Below are product of resistivity and mean free path, density of states near the Fermi level and density of 11 crystals of two elements. None of the values is measured. They were computed in Quantum ESPRESSO with PBEsol. Unlike the other columns, the mean atomic mass is taken from the formula.

```
crystal  structure  resistivity × mean free path (×10⁻¹⁶ Ω m²)  DOS within 0.2 eV of the Fermi level (states/eV per atom)  mean atomic mass (u)  density (g/cm³)
CuAu3         Pmm2                                       8.563                                                       0.32                 163.6           17.226
AgBi        P4/mmm                                       9.779                                                       0.39                 158.4           11.265
CoPd       WC type                                       6.973                                                       1.00                  82.7           10.700
NiMo2        P-3m1                                       6.041                                                       1.06                  83.5           10.007
MoB           Cmcm                                       7.079                                                       0.45                  53.4            8.736
RuSi     CsCl type                                      17.727                                                       0.12                  64.6            8.713
MoB2        P6/mmm                                       5.188                                                       0.48                  39.2            7.556
SnSb     rock salt                                       8.915                                                       0.44                 120.2            7.091
BeCo     CsCl type                                       4.740                                                       0.90                  34.0            6.691
YS       rock salt                                       9.747                                                       0.44                  60.5            4.943
YSi2          R-3m                                      15.520                                                       0.43                  48.4            3.942
```

The trend is negative. A higher density of states near the Fermi level usually comes with a smaller product of resistivity and mean free path. CoPd goes against this trend. Its density of states near the Fermi level is higher than that of MoB2, 1.00 states/eV per atom against 0.48 states/eV per atom. Yet its product of resistivity and mean free path is larger, 6.973 ×10⁻¹⁶ Ω m² against 5.188 ×10⁻¹⁶ Ω m². A mean product of resistivity and mean free path of 6.103 ×10⁻¹⁶ Ω m² holds for the 3 crystals that contain molybdenum. The remaining ones average 10.245 ×10⁻¹⁶ Ω m².